How point defects in crystals that contain oxygen differ in gap between filled and empty levels and maximum shift of a host atom

None of the values below were measured. The gap between filled and empty levels and maximum shift of a host atom of these 9 point defects in crystals that contain oxygen were calculated with PBEsol in the unnamed code.

| crystal | crystal structure | defect | gap between filled and empty levels (eV) | max. shift of a host atom (Å) |
|---|---|---|---|---|
| BaZrO3 | cubic perovskite | Ba interstitial, cell of 41 atoms | 0.00 | 0.640 |
| CsRbO2 | Imm2 | Rb interstitial, cell of 33 atoms | 0.00 | 0.495 |
| ZrHfSi2O8 | C2/m | O vacancy (site 4 of 4), cell of 35 atoms | 1.64 | 0.277 |
| Sc2Ga2SiO8 | C2/m | Ga-on-Sc antisite, cell of 39 atoms | 3.24 | 0.201 |
| ZrHfO4 | I4_1/a | Hf vacancy, cell of 23 atoms | 0.00 | 0.184 |
| TaAlO4 | P2/c | Ta-on-Al antisite, cell of 24 atoms | 0.00 | 0.157 |
| Y2TaNbO8 | C2 | Nb-on-Y antisite (site 1 of 2), cell of 24 atoms | 0.00 | 0.138 |
| AlGa3O6 | Cm | Ga-on-Al antisite, cell of 40 atoms | 2.59 | 0.078 |
| AgAuO | Cmme | Ag-on-Au antisite, cell of 24 atoms | 0.37 | 0.042 |

Set side by side, the maximum shifts of a host atom and gaps between filled and empty levels in the table do not follow each other in any obvious way. The 3 crystals that contain zirconium have a mean maximum shift of a host atom of 0.367 Å, the others one of 0.185 Å.